# Calculated volume per atom and heat capacity at 300 K of crystals with the Heusler structure

The volume per atom and heat capacity at 300 K of 16 crystals with the Heusler structure are given below. These values come from calculations with PBEsol in VASP.

```
crystal  volume per atom (Å³)  isobaric heat capacity at 300 K (J/(K·mol of atoms))
LiCo2Ge                 10.55                                                  21.9
Al2NiRu                 12.45                                                  22.6
TiAlRu2                 13.67                                                  23.3
Al2NiMo                 13.36                                                  23.4
AlRu2Mo                 13.88                                                  23.8
ZrZnIr2                 15.41                                                  24.2
ZrAlNi2                 13.89                                                  24.2
TiGaNi2                 12.25                                                  24.4
ZrZnCu2                 14.39                                                  24.5
ZrInCu2                 15.97                                                  24.7
Sc2NiPd                 16.43                                                  24.8
TaGaCu2                 13.68                                                  24.8
MgScAg2                 18.42                                                  24.9
HfInPd2                 17.15                                                  25.3
YAg2Sn                  20.60                                                  25.5
TiInAu2                 17.64                                                  25.6
```

The volume per atom ranges from 10.55 Å³ for LiCo2Ge to 20.60 Å³ for YAg2Sn. So YAg2Sn has the largest value, and LiCo2Ge has the smallest. There is a general trend between the volume per atom and the heat capacity at 300 K. It is not strict, but a larger volume per atom mostly means a higher heat capacity at 300 K. An exception to the trend: ZrZnIr2 has a larger volume per atom than TaGaCu2 (15.41 Å³ against 13.68 Å³), but a lower heat capacity at 300 K (24.2 J/(K·mol of atoms) against 24.8 J/(K·mol of atoms)). We now average the volume per atom over two groups. For the 3 crystals that contain indium, the mean is 16.92 Å³. For all others it is 14.54 Å³.